# Computed densities of states near the Fermi level of selected crystals of space group P-6m2 that contain tellurium

We calculated the densities of states near the Fermi level of 15 crystals of space group P-6m2 that contain tellurium with r2SCAN, using GPAW. The results are summarized in the table. Structural relaxation was done beforehand, with rev-vdW-DF2. The mean atomic mass is not a result of the calculations. It follows directly from the formula.

```
crystal,mean atomic mass (u),DOS within 0.2 eV of the Fermi level (states/eV per atom)
WSnTe4,135,0.35
TaMoTe2Se2,115,0.53
MoSnTe4,121,0.36
TaWTe4,146,0.48
SbTeBr,110,0.63
TiTeSe,85,0.37
TaMoTe4,131,0.49
HfWTe2Se2,129,0.60
PtMoTe4,134,0.41
WTeO,109,0.23
ReWTe2S2,115,0.28
TaCrTe4,124,0.74
NbWTe2Se2,115,0.56
TiMoTe4,109,0.22
TaWTe2Se2,130,0.50
```

Among these crystals, TaCrTe4 has the highest density of states near the Fermi level (0.74 states/eV per atom) and TiMoTe4 the lowest (0.22 states/eV per atom). No clear trend links the mean atomic mass to the density of states near the Fermi level in the data shown. The density of states near the Fermi level drops steadily as one element is replaced by the next heavier member of its group (TaCrTe4 0.74 states/eV per atom, TaMoTe4 0.49 states/eV per atom, TaWTe4 0.48 states/eV per atom).